We calculated the minimum direct gap and maximum atomic spin moment of 8 crystals that contain manganese with PBEsol, using CP2K 2026.2. The results are shown in the table below. Before these calculations, the crystal structures had been relaxed with r2SCAN. The mean atomic mass is not a result of the calculations. It follows directly from the chemical formula.

| crystal | structure | minimum direct gap (eV) | max. spin moment of an atom (μB) | mean atomic mass (u) |
|---|---|---|---|---|
| BaMnSbF | P4/nmm | 0.80 | 4.331 | 83 |
| MnGeO3 | R-3 | 1.24 | 4.782 | 35 |
| MgMnO2 | P2_1/m | 1.38 | 4.714 | 28 |
| MnF2 | rutile | 2.14 | 4.860 | 31 |
| MnF2 | P4_2/mnm | 2.22 | 4.856 | 31 |
| ZrMnO3 | R-3 | 2.27 | 4.783 | 39 |
| MnSiO3 | R-3 | 2.49 | 4.740 | 26 |
| MnCO3 | R-3c | 2.50 | 4.813 | 23 |

The crystal with the largest minimum direct gap is MnCO3 (2.50 eV), and the one with the smallest minimum direct gap is BaMnSbF (0.80 eV). As a rule, crystals with a higher mean atomic mass have a smaller minimum direct gap, though the rule does not hold in every case. ZrMnO3 does not follow this pattern. Its mean atomic mass of 39 u is higher than the 28 u of MgMnO2, yet its minimum direct gap, 2.27 eV, is larger than that of MgMnO2 (1.38 eV).